### Calculated net spin moment per atom, degree of spin polarisation near the Fermi level and density of states near the Fermi level of crystals that contain bismuth

FLEUR calculations at the WC level gave the net spin moment per atom, degree of spin polarisation near the Fermi level and density of states near the Fermi level of 12 crystals that contain bismuth shown in the table. Before the calculations, the structures were relaxed using PBEsol. The column of mean atomic mass is derived from the formula of each crystal rather than calculated.

```
crystal             net moment per atom (μB)  mean atomic mass (u)  degree of spin polarisation (%)  DOS within 0.2 eV of the Fermi level (states/eV per atom)
ScFe2BiO6 (C2/m)                         0.4                    46                               42                                                        0.5
LaFe2BiO6 (P4/mmm)                       0.6                    56                               67                                                        0.5
BiFeO3 (R3c)                             0.6                    63                               64                                                        0.6
AlRuBi2O6 (R-3)                          0.1                    64                               86                                                        0.4
YGaFe3Bi (P-6m2)                         0.9                    89                               14                                                        0.9
Co3Cu3Bi2 (Amm2)                         0.5                    98                               62                                                        1.1
EuZn2BiP (P3m1)                          1.4                   105                               72                                                        0.4
CoCuAgBi (P3m1)                          0.2                   110                               36                                                        0.8
Cr2BiSb3 (Pm)                            0.7                   113                               85                                                        0.6
SrFe2Bi2 (I4/mmm)                        1.0                   123                                6                                                        0.5
MnBi (NiAs type)                         1.7                   132                                4                                                        0.5
HoBi (rock salt)                         1.9                   187                               96                                                        8.9
```

With 1.9 μB, HoBi has the largest net spin moment per atom in the table, while AlRuBi2O6 has the smallest, 0.1 μB. There is a tendency for the net spin moment per atom to be larger in crystals whose mean atomic mass is higher. One exception is CoCuAgBi. Its mean atomic mass is higher than that of LaFe2BiO6 (110 u against 56 u), but its net spin moment per atom, 0.2 μB, is smaller than that of LaFe2BiO6, 0.6 μB. The 4 crystals that contain oxygen have a mean net spin moment per atom of 0.4 μB. For the others, the mean is 1.0 μB. It should be kept in mind that these calculations do not establish whether each crystal can be made, and some are known only on paper.